### Crystals with the half-Heusler structure: minimum direct gap and lattice parameter a

The table lists minimum direct gap and lattice parameter a for 13 crystals with the half-Heusler structure. All values are calculated with rSCAN in GPAW 26.7.0.

| crystal | minimum direct gap (eV) | a (Å) |
|---|---|---|
| VFeP | 1.23 | 5.3122 |
| TiNiSi | 1.55 | 5.5381 |
| VFeSb | 1.21 | 5.7519 |
| HfNiGe | 1.53 | 5.8135 |
| TiPtSi | 2.05 | 5.8702 |
| VFeBi | 1.21 | 5.8940 |
| TiNiSn | 1.37 | 5.8968 |
| LiAlSi | 1.95 | 5.9159 |
| NbFeBi | 1.49 | 6.0438 |
| ScNiBi | 1.17 | 6.2076 |
| HfRhSb | 1.94 | 6.2675 |
| ScPdSb | 1.25 | 6.3424 |
| ScAuSn | 1.40 | 6.4685 |

Minimum direct gap shows no clear dependence on lattice parameter a among these crystals. Crystals that contain silicon (3 of them) average 1.85 eV in minimum direct gap, against 1.38 eV for the others. For TiPtSi and VFeBi, lattice parameter a is nearly equal at 5.8702 Å and 5.8940 Å, yet minimum direct gap is 2.05 eV and 1.21 eV.